Here we turn to 18 crystals of three elements. Their band gap, mean nearest-neighbour distance and formation energy, as listed in the table, come from calculations with revPBE+D3(BJ) performed in VASP.

| crystal | band gap (eV) | mean nearest-neighbour distance (Å) | formation energy (eV/atom) |
|---|---|---|---|
| LiHF2 (R-3m) | 8.435 | 1.367 | -2.292 |
| SrCa2F6 (P-3m1) | 7.152 | 2.389 | -3.927 |
| SiGeO4 (P6_3mc) | 3.894 | 1.638 | -1.961 |
| SrCd2F6 (P-3m1) | 3.687 | 2.373 | -2.707 |
| Si2CO2 (I-4m2) | 2.733 | 1.716 | -1.565 |
| MgZnO2 (P3m1) | 1.858 | 1.978 | -2.014 |
| AgHF2 (R-3m) | 1.848 | 1.487 | -1.170 |
| AlGaS3 (R-3) | 1.797 | 2.354 | -0.980 |
| Al4As3P (P-43m) | 1.341 | 2.394 | -0.395 |
| Al4AsP3 (P-43m) | 1.255 | 2.362 | -0.475 |
| Al2TeSe (R3m) | 0.906 | 2.539 | -0.384 |
| Ge3Sn3N8 (R3) | 0.768 | 1.919 | 0.149 |
| GaInS3 (R-3) | 0.686 | 2.427 | -0.706 |
| BaCa3O (Pm-3m) | 0.000 | 2.855 | -0.838 |
| Ca3SnO (Pm-3m) | 0.000 | 2.584 | -1.754 |
| AlB5As6 (P-6m2) | 0.000 | 2.031 | 0.705 |
| In3Sb2As (Imm2) | 0.000 | 2.704 | -0.023 |
| Ca3PbO (Pm-3m) | 0.000 | 2.597 | -1.654 |

Where the mean nearest-neighbour distance is larger, the band gap is usually smaller. The tendency is not without exceptions. Thus SrCa2F6 has a larger mean nearest-neighbour distance than Ge3Sn3N8 (2.389 Å against 1.919 Å), yet its band gap is larger: 7.152 eV compared with 0.768 eV. No crystal in the table exceeds BaCa3O in mean nearest-neighbour distance (2.855 Å), and none falls below LiHF2 (1.367 Å).